We calculated the elastic constant C33 and bulk modulus of 10 crystals that contain gallium. The method was r2SCAN, and the program was the unnamed code.

```
crystal            C33 (GPa)  bulk modulus (GPa)
Cr2Ga (I4/mmm)           295              208.55
GaPd5P (P4/mmm)          276              180.68
GaBP2 (R3m)              291              112.65
Ga4SbAs2P (P3m1)         156               67.89
Sc2AlGaO6 (R3)           268              195.85
AlGaInP3 (P3m1)          166               80.56
ScGaN2 (P4/mmm)          354              213.86
AlGaAu2O4 (R-3m)         490              186.87
ScGa2InO6 (P-3m1)        294              200.62
Ga2InAs3 (P6_3mc)        148               65.32
```

The bulk modulus ranges from 65.32 GPa for Ga2InAs3 to 213.86 GPa for ScGaN2. As a rule, the elastic constant C33 is higher where the bulk modulus is higher. The rule does not always hold. Among the departures from this tendency is Cr2Ga. Its bulk modulus of 208.55 GPa exceeds the 186.87 GPa of AlGaAu2O4, whereas its elastic constant C33 (295 GPa) is lower than the 490 GPa found for AlGaAu2O4. Group the crystals that contain scandium. There are 3 of them, with a mean bulk modulus of 203.44 GPa. The others average 128.93 GPa.